### A table of densities of states near the Fermi level for crystals that contain zirconium

The table below collects the densities of states near the Fermi level for 14 crystals that contain zirconium, computed with LAK in VASP 6.6.1. These calculations start from structures relaxed earlier with another method, namely PBEsol. Unlike the other columns, the mean atomic mass follows from the formula alone.

| crystal | mean atomic mass (u) | DOS within 0.2 eV of the Fermi level (states/eV per atom) |
|---|---|---|
| Zr3Ta2Al (R32) | 110 | 0.95 |
| ZrNbO4 (P-4m2) | 41 | 0.66 |
| ZrSb2O (Cmmm) | 88 | 0.55 |
| Zr2NbO6 (I4/mmm) | 41 | 0.53 |
| LiZrPb2 (P4/nmm) | 128 | 0.49 |
| ZrSnTe4 (P-4m2) | 120 | 0.45 |
| BaZrTe3 (P6_3/mmc) | 122 | 0.35 |
| Zr2NbN3 (Immm) | 53 | 0.34 |
| ZrHfNbN3 (Imm2) | 67 | 0.30 |
| ZrHf3CN3 (Pmm2) | 85 | 0.27 |
| ZrWN2 (P-3m1) | 76 | 0.26 |
| CaZrPd4Bi2 (R-3m) | 122 | 0.20 |
| Zr2Hf2WC5 (R-3m) | 78 | 0.19 |
| ZrSiO (P4/nmm) | 45 | 0.16 |

If we look down the density of states near the Fermi level column, Zr3Ta2Al has the highest density of states near the Fermi level, 0.95 states/eV per atom, while ZrSiO has the lowest density of states near the Fermi level, 0.16 states/eV per atom. As for mean atomic mass and density of states near the Fermi level, I can't see a clear link between them in these numbers. On average, the 3 crystals that contain hafnium come to a density of states near the Fermi level of 0.25 states/eV per atom, while the remaining crystals average 0.45 states/eV per atom.